For 8 crystals of four elements, the bulk modulus, mean nearest-neighbour distance and shear modulus were calculated with PBE+D3(BJ), using SIESTA. The results are given in the table below.

\begin{tabular}{lrrrr}
\hline
crystal & structure & bulk modulus (GPa) & mean nearest-neighbour distance (Å) & shear modulus (GPa) \\
\hline
AlGaIn2O6 & P-6m2 & 173 & 1.98 & 76.4 \\
Ba2NaClO6 & Fm-3m & 96 & 2.02 & 58.7 \\
InBAsP & R3m & 80 & 2.16 & 45.8 \\
GaInAsN & I2\_12\_12\_1 & 86 & 2.21 & 38.3 \\
Ba2LaSbO6 & C2/m & 117 & 2.22 & 32.0 \\
MgZn3Te2S2 & P3m1 & 54 & 2.49 & 19.5 \\
MgZnCd2Te4 & I-4 & 39 & 2.72 & 11.6 \\
CsSnI2Cl & Pmmm & 20 & 3.19 & 7.8 \\
\hline
\end{tabular}

At the upper end of the mean nearest-neighbour distance values is CsSnI2Cl, with 3.19 Å. At the lower end is AlGaIn2O6, with 1.98 Å. If the table is sorted by mean nearest-neighbour distance in ascending order, it is sorted by shear modulus in descending order, with no crystal out of place. It should be kept in mind that some of these crystals exist only on paper. Calculations like these cannot show whether they can be made.